### Crystals that contain zinc: calculated band gap and mean nearest-neighbour distance

The table below lists the band gap and mean nearest-neighbour distance of 8 crystals that contain zinc, calculated with PW91 in SIESTA. The column for mean atomic mass follows from each formula and is not an output of the calculations.

| crystal | band gap (eV) | mean atomic mass (u) | mean nearest-neighbour distance (Å) |
|---|---|---|---|
| Zn2Cd3Hg2Te7 (R3m) | 0.3 | 125.88 | 2.7740 |
| Zr4ZnPt (C2/m) | 0.0 | 104.23 | 2.9002 |
| MnZn3 (Cu3Au type) | 0.0 | 62.77 | 2.6616 |
| TiZn3 (Cu3Au type) | 0.0 | 61.00 | 2.7610 |
| CdZnS2 (P-3m1) | 0.8 | 60.48 | 2.6292 |
| ZrZnO3 (C2/m) | 3.4 | 40.92 | 2.0135 |
| MgZnO2 (Cmmm) | 2.0 | 30.42 | 1.9728 |
| Mg2ZnO3 (Immm) | 2.7 | 27.00 | 2.1349 |

As a general tendency, a larger mean nearest-neighbour distance goes with a smaller band gap in this table. One exception: Zn2Cd3Hg2Te7 has the larger mean nearest-neighbour distance (2.7740 Å against 2.6616 Å for MnZn3), yet its band gap (0.3 eV) is larger than that of MnZn3 (0.0 eV). The 3 crystals that contain oxygen have a mean band gap of 2.7 eV. The others average 0.2 eV.